The table covers 11 crystals that contain tungsten. Each row gives the density of states near the Fermi level, mean nearest-neighbour distance and formation energy as calculated with vdW-DF-C09 in SIESTA.

| crystal | DOS within 0.2 eV of the Fermi level (states/eV per atom) | mean nearest-neighbour distance (Å) | formation energy (eV/atom) |
|---|---|---|---|
| TaWO4 (I-4m2) | 0.222 | 1.99 | -2.461 |
| NbWO4 (I-4m2) | 0.233 | 1.99 | -2.431 |
| VWO4 (P-6m2) | 0.354 | 1.99 | -2.286 |
| Ti4AlW2Sn (R-3m) | 0.481 | 2.72 | -0.243 |
| ZrHfW2Mo2 (Imm2) | 0.491 | 2.82 | -0.132 |
| HfWSi (Ima2) | 0.520 | 2.60 | -0.451 |
| TiWO4 (Cmmm) | 0.587 | 1.97 | -2.716 |
| HfWTe2Se2 (P-6m2) | 0.666 | 2.73 | -0.497 |
| WAs2 (I4/mmm) | 0.678 | 2.68 | 0.249 |
| RhW (WC type) | 0.848 | 2.73 | -0.076 |
| IrWO4 (P-6m2) | 0.976 | 2.07 | -1.035 |

There is a tendency for the mean nearest-neighbour distance to be larger where the formation energy is higher. Compare WAs2 with HfWTe2Se2: at 0.249 eV/atom against -0.497 eV/atom, the formation energy of WAs2 is higher, while its mean nearest-neighbour distance of 2.68 Å is smaller than the 2.73 Å of HfWTe2Se2.

Of these crystals, 5 contain oxygen. Their mean formation energy is -2.186 eV/atom, while the others have a mean of -0.192 eV/atom. The formation energy ranges from -2.716 eV/atom for TiWO4 up to 0.249 eV/atom for WAs2.

Calculations of this kind do not show whether all of these crystals can be made, and some of them exist only on paper.